For 16 titanium vacancies in crystals that contain carbon, the outward shift of the neighbours, maximum shift of a host atom and defect formation energy were computed at the MACE-MPA-0 level with MACE. The table gives the results.

```
crystal	crystal structure	defect	mean outward shift of neighbours (Å)	max. shift of a host atom (Å)	defect formation energy (eV)
Ti2Mo2CN	I-4m2	Ti vacancy, cell of 29 atoms	-0.051	0.1	3.491
Ti8C5	R-3m	Ti vacancy (3-fold site), cell of 25 atoms	0.069	0.1	3.861
Ti7TaC4	R3m	Ti vacancy (site 3 of 3), cell of 23 atoms	0.037	0.1	4.142
Ti5C2N3	R-3m	Ti vacancy (site 2 of 3), cell of 39 atoms	0.076	0.1	4.419
Ti4Mo4C5	Cm	Ti vacancy (site 1 of 3), cell of 25 atoms	0.018	0.1	4.461
Ti4Al2WC3	R3m	Ti vacancy (site 3 of 4), cell of 39 atoms	0.071	0.1	4.538
Ti5P4C	R-3m	Ti vacancy (site 3 of 3), cell of 29 atoms	0.006	0.1	4.568
Hf3Ti3C2N4	Cm	Ti vacancy (next to 3 C and 3 N), cell of 35 atoms	0.108	0.1	4.571
TiTaWC3	Amm2	Ti vacancy (site 1 of 2), cell of 23 atoms	0.051	0.1	5.344
Ti3Al2W3C4	P-3m1	Ti vacancy (6-fold site), cell of 47 atoms	0.059	0.1	5.360
TiTa3C4	P4/mmm	Ti vacancy, cell of 31 atoms	0.067	0.1	5.503
Hf2Ti3C2N3	R3m	Ti vacancy (site 3 of 3), cell of 39 atoms	0.094	0.1	5.598
Ti2CN	R-3m	Ti vacancy, cell of 27 atoms	0.080	0.1	5.814
TiSiC2	P3m1	Ti vacancy (site 3 of 3), cell of 35 atoms	0.215	0.3	5.868
TiC	zinc blende	Ti vacancy, cell of 31 atoms	0.612	0.6	6.286
HfTiC2	P4/mmm	Ti vacancy, cell of 31 atoms	0.140	0.1	7.058
```

As the defect formation energy grows, the outward shift of the neighbours tends to grow with it, though not in every case. An exception appears between the Ti vacancy in Ti5P4C (defect formation energy 4.568 eV, outward shift of the neighbours 0.006 Å) and the Ti vacancy in Ti8C5 (defect formation energy 3.861 eV, outward shift of the neighbours 0.069 Å). The defect formation energy is higher for the Ti vacancy in Ti5P4C, but its outward shift of the neighbours is smaller. At the top of the defect formation energy range stands the Ti vacancy in HfTiC2 with 7.058 eV. At the bottom stands the Ti vacancy in Ti2Mo2CN with 3.491 eV. Crystals that contain hafnium (3 in the table) reach a mean defect formation energy of 5.742 eV, compared with 4.897 eV for the rest.

The pure elements serve as the source and sink of atoms for the defect energies, and the defects carry no charge.